## Computed maximum atomic spin moment and Fermi velocity for crystals that contain cobalt

The table we put together listed the maximum atomic spin moment and Fermi velocity of 17 crystals that contain cobalt, all calculated with PBE in FLEUR MaX-R8.1. The structures we used had already been relaxed with PBEsol, a different method from the one used here.

```
crystal      structure  max. spin moment of an atom (μB)  mean Fermi velocity (×10⁵ m/s)
CrAlCo2        Heusler                              1.45                             1.3
ZrCoSb    half-Heusler                              0.20                             1.4
MnInFeCo         F-43m                              2.55                             1.8
FeCo          I4_1/amd                              2.49                             2.5
NbCoSb    half-Heusler                              0.91                             2.6
GaFe2Co        Heusler                              2.05                             2.7
CoAu2Rh           C2/m                              1.93                             2.8
Co2NiPt           Pmmm                              1.78                             3.0
FeCo2            P-3m1                              2.35                             3.0
Co3Pd            P-6m2                              1.80                             3.0
FeCo2        CdI2 type                              2.36                             3.0
FeCo3             Pmmm                              2.49                             3.2
Co2PdPt           Pmmm                              1.89                             3.2
CoNiPt2           Pmmm                              1.94                             3.2
CoNiRu2           P2/m                              1.15                             3.6
Co2Cu        CdI2 type                              1.62                             3.8
Al3Co            P-6m2                              0.45                             4.0
```

The highest Fermi velocity in the table belonged to Al3Co (4.0 ×10⁵ m/s), and the lowest Fermi velocity belonged to CrAlCo2 (1.3 ×10⁵ m/s). We looked for a link between maximum atomic spin moment and Fermi velocity and, for these crystals, did not find a clear one.